**Films that contain gallium and their calculated surface energy and mean nearest-neighbour distance**

The following table summarizes the surface energy and mean nearest-neighbour distance of 9 films that contain gallium, as calculated with SevenNet 0.13.0 at the SevenNet-0 level.

| crystal | crystal structure | film | surface energy (J/m²) | mean nearest-neighbour distance (Å) |
|---|---|---|---|---|
| Ga2AsP(11-20) | P3m1 | 3.9 Å | 0.482 | 2.36 |
| GaHg2PtPb2(11-20) | R-3m | 4.7 Å | 0.261 | 2.75 |
| Al2GaCo2(11-20) | P3m1 | 8.0 Å | 1.489 | 2.39 |
| Al2GaInN4(010) | Cm | 4.8 Å | 1.598 | 1.88 |
| GaNi2Bi(100) | Pmn2_1 | 6.1 Å | 0.936 | 2.45 |
| Ga5Sb4As(100) | Imm2 | 8.7 Å | 0.376 | 2.58 |
| Ga3Ni2(0001) | P-3m1 | 14.8 Å | 1.060 | 2.45 |
| ZnGaNi2(110) | P4/mmm | 6.1 Å | 1.183 | 2.47 |
| Li3Al2GaO6(100) | C2/m | 4.3 Å | 1.717 | 1.80 |

A tendency for the surface energy to be lower in crystals whose mean nearest-neighbour distance is larger can be seen in the table. This tendency does not hold for ZnGaNi2(110) and Ga2AsP(11-20). Although ZnGaNi2(110) has the larger mean nearest-neighbour distance of the two (2.47 Å against 2.36 Å), its surface energy, 1.183 J/m², is higher than that of Ga2AsP(11-20), 0.482 J/m².

Among the crystals considered, GaHg2PtPb2(11-20) has the largest mean nearest-neighbour distance, at 2.75 Å, while the smallest mean nearest-neighbour distance, 1.80 Å, is obtained for Li3Al2GaO6(100). Nearly the same mean nearest-neighbour distance is calculated for Ga2AsP(11-20) (2.36 Å) and Al2GaCo2(11-20) (2.39 Å), while the values of the surface energy, 0.482 J/m² and 1.489 J/m², are clearly different.